Here we have 17 point defects in crystals that contain silicon, and the table gives their density of states near the Fermi level, change in volume per atom and distance to the site's neighbours as we calculate them with LDA in VASP.

<table>
<tr><th>crystal</th><th>crystal structure</th><th>defect</th><th>DOS within 0.4 eV of the Fermi level (states/eV per atom)</th><th>change in volume (%)</th><th>mean distance to neighbours (Å)</th></tr>
<tr><td>Si5Sn3</td><td>R3m</td><td>P-doped, +1.6% biaxial strain in the (0001) plane, cell of 32 atoms</td><td>0.1</td><td>−0.596</td><td>2.462</td></tr>
<tr><td>CoNiSi4</td><td>R-3m</td><td>6.25% Sn</td><td>0.2</td><td>3.396</td><td>2.598</td></tr>
<tr><td>Li4HgRh2Si</td><td>R3m</td><td>Ge-doped, cell of 32 atoms</td><td>0.4</td><td>0.731</td><td>2.522</td></tr>
<tr><td>TiNbSi4</td><td>F222</td><td>25% Zr</td><td>0.3</td><td>2.057</td><td>2.867</td></tr>
<tr><td>CoSi2</td><td>fluorite</td><td>Zn-doped, cell of 24 atoms</td><td>0.2</td><td>2.410</td><td>2.431</td></tr>
<tr><td>Co2NiSi6</td><td>P-3m1</td><td>Fe-doped, cell of 36 atoms</td><td>0.3</td><td>0.180</td><td>2.281</td></tr>
<tr><td>NbSiC2</td><td>P6_3mc</td><td>Ga-doped, cell of 32 atoms</td><td>0.4</td><td>−0.826</td><td>2.020</td></tr>
<tr><td>SiGe2Sn</td><td>P3m1</td><td>Ga-doped, cell of 36 atoms</td><td>0.1</td><td>−1.528</td><td>2.392</td></tr>
<tr><td>Fe3Si</td><td>Fm-3m</td><td>Ga-doped, cell of 32 atoms</td><td>1.0</td><td>0.588</td><td>2.420</td></tr>
<tr><td>Mg2PtSi</td><td>P6_3/mmc</td><td>Fe-doped, cell of 32 atoms</td><td>0.2</td><td>−0.988</td><td>2.276</td></tr>
<tr><td>CoNi3Si8</td><td>Pmmm</td><td>Zn-doped, cell of 24 atoms</td><td>0.3</td><td>3.749</td><td>2.437</td></tr>
<tr><td>Si</td><td>I4_1/amd</td><td>Sb-doped, cell of 48 atoms</td><td>0.4</td><td>1.821</td><td>2.752</td></tr>
<tr><td>TiSi</td><td>Cmmm</td><td>25% Zr</td><td>0.6</td><td>6.545</td><td>2.760</td></tr>
<tr><td>TiNiSi2</td><td>P4/mmm</td><td>25% Pd</td><td>0.5</td><td>3.085</td><td>2.670</td></tr>
<tr><td>NiSi2</td><td>fluorite</td><td>Co-doped, cell of 24 atoms</td><td>0.2</td><td>−1.112</td><td>2.287</td></tr>
<tr><td>LaTi3Si4</td><td>Pm</td><td>6.25% Sb</td><td>0.6</td><td>1.677</td><td>2.803</td></tr>
<tr><td>BaLaAuSi3</td><td>Amm2</td><td>Bi-doped, cell of 24 atoms</td><td>0.5</td><td>3.206</td><td>2.739</td></tr>
</table>

Change in volume per atom and distance to the site's neighbours tend to move together here: a larger change in volume per atom usually comes with a larger distance to the site's neighbours. One exception shows up with Zn-doped CoNi3Si8 and LaTi3Si4 with 6.25% Sb: Zn-doped CoNi3Si8 has the larger change in volume per atom (3.749 % against 1.677 %), and still its distance to the site's neighbours is smaller, 2.437 Å against 2.803 Å. Now look at CoNiSi4 with 6.25% Sn and TiNbSi4 with 25% Zr, which give another exception. The change in volume per atom of CoNiSi4 with 6.25% Sn is larger (3.396 % versus 2.057 %), but its distance to the site's neighbours comes out smaller than that of TiNbSi4 with 25% Zr (2.598 Å versus 2.867 Å). Group the 4 crystals that contain titanium together, and their mean distance to the site's neighbours comes to 2.775 Å. The rest come to 2.432 Å.